Data brief on crystals that contain holmium: volume per atom and density

I ran PBE calculations in VASP 6.6.1 on 16 crystals that contain holmium, and the table below collects their volume per atom and density. I took the mean atomic mass from the formula, not from the calculations.

```
crystal	volume per atom (Å³)	mean atomic mass (u)	density (g/cm³)
Ho4S (P3m1)	38.2	138.36	6.0
HoTeI (P-6m2)	31.2	139.81	7.5
HoHgBr4 (F-43m)	30.9	114.19	6.1
HoNbSe3 (P6mm)	30.0	98.95	5.5
Ho4S (Im-3m)	28.4	138.36	8.1
HoS4 (Pm-3m)	28.1	58.63	3.5
Ho4S (R-3m)	27.9	138.36	8.2
KHoC (P6/mmm)	25.8	72.01	4.6
Ho3N (C2/m)	22.3	127.20	9.5
HoMoN2 (P6/mmm)	21.6	72.22	5.6
HoAuF4 (Cmmm)	19.0	72.98	6.4
HoAuF4 (F222)	16.7	72.98	7.2
HoO (WC type)	14.2	90.46	10.6
HoHgF4 (F-43m)	13.3	73.59	9.2
HoZnO2 (P4/mmm)	13.1	65.58	8.3
HoO3 (P4/mmm)	12.3	53.23	7.2
```

- The volume per atom is largest for Ho4S (P3m1) and smallest for HoO3, at 38.2 Å³ and 12.3 Å³ respectively.
- Crystals with a larger volume per atom mostly have a higher mean atomic mass as well, though not in every case.
- HoS4 and HoO do not fit the tendency. With 28.1 Å³ against 14.2 Å³, HoS4 has the larger volume per atom, while its mean atomic mass of 58.63 u is lower than the 90.46 u of HoO.
- Mean volume per atom: 13.2 Å³ for the 3 crystals that contain oxygen, 25.6 Å³ for all others.
- HoS4 and Ho4S (R-3m) share almost the same volume per atom, at 28.1 Å³ and 27.9 Å³, but their mean atomic mass differs, 58.63 u for HoS4 and 138.36 u for Ho4S (R-3m).